**A table of crystals that contain oxygen: minimum optical phonon frequency and band gap**

For each of 7 crystals that contain oxygen, the table gives the minimum optical phonon frequency and band gap, computed with PBEsol using the VASP code.

| crystal | min. optical phonon at Γ (cm⁻¹) | band gap (eV) |
|---|---|---|
| ZrHf2O6 (Immm) | 95.9 | 3.520 |
| TiVO3 (cubic perovskite) | −200.0 | 0.000 |
| SrSnCO (P3m1) | 83.3 | 0.389 |
| Ga3InCd2O8 (R-3m) | 107.3 | 1.327 |
| Sr3NiO4 (Pm-3m) | −296.2 | 0.000 |
| Sc2O3 (R-3) | 191.9 | 4.106 |
| P2SeO2 (I4/mmm) | −396.3 | 0.000 |

On the whole, crystals with a larger band gap also have a higher minimum optical phonon frequency, though the rule is not strict. The comparison of ZrHf2O6 with Ga3InCd2O8 goes against the trend. With 3.520 eV to 1.327 eV, ZrHf2O6 has the larger band gap, but with 95.9 cm⁻¹ to 107.3 cm⁻¹, its minimum optical phonon frequency is the lower of the two. With PBEsol, calculated band gaps tend to come out smaller than those found by measurement. Some of the phonon frequencies in the table are listed as negative. These are imaginary frequencies, and they show that the structure is not stable as it stands.